**Calculated formation energy, net spin moment per atom and volume per atom for crystals that contain copper**

We calculate the formation energy, net spin moment per atom and volume per atom of 6 crystals that contain copper with PBEsol, running GPAW, and collect the results in this table. We derive the mean atomic mass from the chemical formula, not from the calculations.

```
crystal       structure  formation energy (eV/atom)  net moment per atom (μB)  mean atomic mass (u)  volume per atom (Å³)
FeCu2SnS4          Fmm2                     -0.3666                       0.0                  53.7                  19.1
RbKCu2Br3Cl3         Cm                     -1.0663                       0.0                  59.8                  25.7
CoCuPtMo9          P4mm                      0.0896                       0.0                  98.4                  14.5
RbKCuBr4          I-4m2                     -1.1330                       0.1                  72.5                  36.6
CoCuAu4Sn2         I4mm                      0.0573                       0.2                 143.5                  17.0
Co2CuAg              Cm                      0.3081                       0.8                  72.3                  12.4
```

RbKCuBr4 has the largest volume per atom in the table, at 36.6 Å³, and Co2CuAg has the smallest, at 12.4 Å³. Ranked by volume per atom, the crystals stand in exactly the opposite order to their ranking by formation energy. For the 3 crystals that contain cobalt, the volume per atom averages 14.6 Å³, compared with 27.1 Å³ for the rest.